**Crystals of four elements and their calculated shear modulus, effective electron mass and Poisson's ratio**

We list below the shear modulus, effective electron mass and Poisson's ratio of 10 crystals of four elements. None of these numbers is measured: all come from PBEsol calculations run in Quantum ESPRESSO 7.5.

| crystal | structure | shear modulus (GPa) | electron mass (mₑ) | Poisson's ratio |
|---|---|---|---|---|
| BaCaSn2O6 | Fm-3m | 94 | 0.2 | 0.25 |
| Mg4SiSnO8 | F-43m | 81 | 0.3 | 0.28 |
| ZrHfSi2O8 | I-4m2 | 105 | 1.9 | 0.30 |
| Mg4SiPbO8 | F-43m | 67 | 0.2 | 0.30 |
| Sc2AlGa3N6 | P31m | 72 | 0.2 | 0.32 |
| CsRbGe2I6 | Pm | 3 | 0.5 | 0.33 |
| Zn3CdSeS3 | Pm | 27 | 0.1 | 0.33 |
| Cs2LiAlH6 | Fm-3m | 9 | 0.4 | 0.35 |
| BaMo2PbO8 | I-4 | 21 | 1.3 | 0.36 |
| ScInCu2O4 | P-3m1 | 42 | 0.5 | 0.37 |

Of all the crystals in the table, ZrHfSi2O8 has the highest shear modulus, 105 GPa, and CsRbGe2I6 the lowest, 3 GPa. The Poisson's ratio and the shear modulus tend to move in opposite directions: crystals with a higher Poisson's ratio usually have a lower shear modulus. ScInCu2O4 and CsRbGe2I6 go against the tendency. Although the Poisson's ratio of ScInCu2O4 is higher (0.37 versus 0.33), its shear modulus is higher than that of CsRbGe2I6 (42 GPa versus 3 GPa). Averaged over the 3 crystals that contain silicon, the shear modulus is 84 GPa, compared with 38 GPa for the remaining crystals. Keep in mind that such calculations cannot show whether every one of these crystals can be made, and some are known only on paper.